Calculated degree of spin polarisation near the Fermi level, density of states near the Fermi level and net spin moment per atom of crystals that contain cobalt

Calculations with PBEsol in Quantum ESPRESSO provide the degree of spin polarisation near the Fermi level, density of states near the Fermi level and net spin moment per atom of 10 crystals that contain cobalt, which are set out in the table below. The calculations start from crystal structures that had already been relaxed with PBE. The column of mean atomic masses stands apart from the rest, as these values follow from the formula rather than from the calculations.

| crystal | structure | degree of spin polarisation (%) | DOS within 0.2 eV of the Fermi level (states/eV per atom) | mean atomic mass (u) | net moment per atom (μB) |
|---|---|---|---|---|---|
| CoNiB | Ima2 | 46.5 | 1.107 | 42.8 | 0.272 |
| MnFe2Co | C2/m | 41.1 | 1.054 | 56.4 | 2.083 |
| FeCoNi | P2/m | 62.5 | 0.811 | 57.8 | 1.666 |
| VFeCoGe | F-43m | 77.7 | 0.532 | 59.6 | 0.484 |
| CsCoCl3 | P6_3/mmc | 100.0 | 0.876 | 59.6 | 0.600 |
| Co3Ni3Cu2 | P4mm | 70.8 | 1.277 | 60.0 | 0.868 |
| TiCo2Pd | P4mm | 25.3 | 1.101 | 68.0 | 0.889 |
| Co3Ni3Ru2 | P4mm | 13.2 | 1.437 | 69.4 | 1.085 |
| CoNiRu | P3m1 | 19.1 | 1.404 | 72.9 | 0.715 |
| CoRu | P3m1 | 7.8 | 1.119 | 80.0 | 0.651 |

On the whole, crystals with a higher density of states near the Fermi level tend to have a lower degree of spin polarisation near the Fermi level, although the tendency is not without exceptions. The comparison between Co3Ni3Cu2 and MnFe2Co does not fit this picture. The density of states near the Fermi level of Co3Ni3Cu2 is 1.277 states/eV per atom, higher than the 1.054 states/eV per atom of MnFe2Co, but the degree of spin polarisation near the Fermi level of Co3Ni3Cu2 is higher, at 70.8 % compared with 41.1 %.

A close match in density of states near the Fermi level does not guarantee a similar degree of spin polarisation near the Fermi level: CoNiB and CoRu, with 1.107 states/eV per atom and 1.119 states/eV per atom, have a degree of spin polarisation near the Fermi level of 46.5 % and 7.8 % respectively. Within this set, CsCoCl3 has the highest degree of spin polarisation near the Fermi level, at 100.0 %, whereas CoRu has the lowest degree of spin polarisation near the Fermi level, at 7.8 %. Taken as a group, the 3 crystals that contain ruthenium show a mean degree of spin polarisation near the Fermi level of 13.4 %, compared with 60.6 % for the others.